Computed distance to the site's neighbours and change in volume per atom for a set of point defects in crystals that contain boron

Listed below are 9 point defects in crystals that contain boron together with their distance to the site's neighbours and change in volume per atom. Each value comes from a calculation with rev-vdW-DF2 in VASP.

| crystal | crystal structure | defect | mean distance to neighbours (Å) | change in volume (%) |
|---|---|---|---|---|
| BP | P-6m2 | C-doped, cell of 36 atoms | 1.572 | −2.748 |
| BAs | P-6m2 | 12.5% Ge | 1.970 | −1.837 |
| GaBS2 | P-6m2 | 25% C, −1.2% biaxial strain in the (0001) plane | 1.562 | −0.827 |
| BPS4 | I222 | 25% Ge, +2.4% biaxial strain in the (001) plane | 2.227 | 0.249 |
| BN | P-6m2 | Al-doped, cell of 36 atoms | 1.754 | 0.639 |
| Al2B3N5 | Cm | 20% C | 1.565 | 1.770 |
| AlBN2 | Cm | O-doped, cell of 36 atoms | 1.371 | 2.661 |
| GaBSbN | R3m | Zn-doped, cell of 28 atoms | 1.938 | 3.005 |
| BSbN2 | P3m1 | 6.25% Se | 2.796 | 5.342 |

The distance to the site's neighbours does not follow the change in volume per atom in any clear way across this set.